# Crystals that contain scandium: densities of states near the Fermi level

We calculated the densities of states near the Fermi level of 10 crystals that contain scandium with LDA, using GPAW, and collected the results in the table. All structures had first been relaxed with a separate method, PBE+D3(BJ). The mean atomic mass is not a calculated result. It follows directly from the formula.

| crystal | DOS within 0.2 eV of the Fermi level (states/eV per atom) | mean atomic mass (u) |
|---|---|---|
| ScVCl6 (P-31m) | 0.771 | 38.6 |
| ScVI6 (P-31m) | 0.768 | 107.2 |
| ScVTe2Se2 (P-6m2) | 0.696 | 84.8 |
| ScVTe4 (P-6m2) | 0.691 | 101.0 |
| ScNbAs2Cl2 (P-6m2) | 0.659 | 59.8 |
| ScTl2AsP2 (P-6m2) | 0.302 | 98.4 |
| ScB3N4 (P-6m2) | 0.256 | 16.7 |
| Sc2Bi2As3I3 (C2/m) | 0.173 | 111.3 |
| Sc2Bi2As3Br3 (C2/m) | 0.156 | 97.2 |
| ScAuH4 (Cmmm) | 0.137 | 41.0 |

- The density of states near the Fermi level does not follow the mean atomic mass in any clear way here.
- Take the 4 crystals that contain vanadium. Their mean density of states near the Fermi level is 0.732 states/eV per atom, against 0.281 states/eV per atom for the others.
- ScVCl6 has the highest density of states near the Fermi level, 0.771 states/eV per atom, and ScAuH4 the lowest, 0.137 states/eV per atom.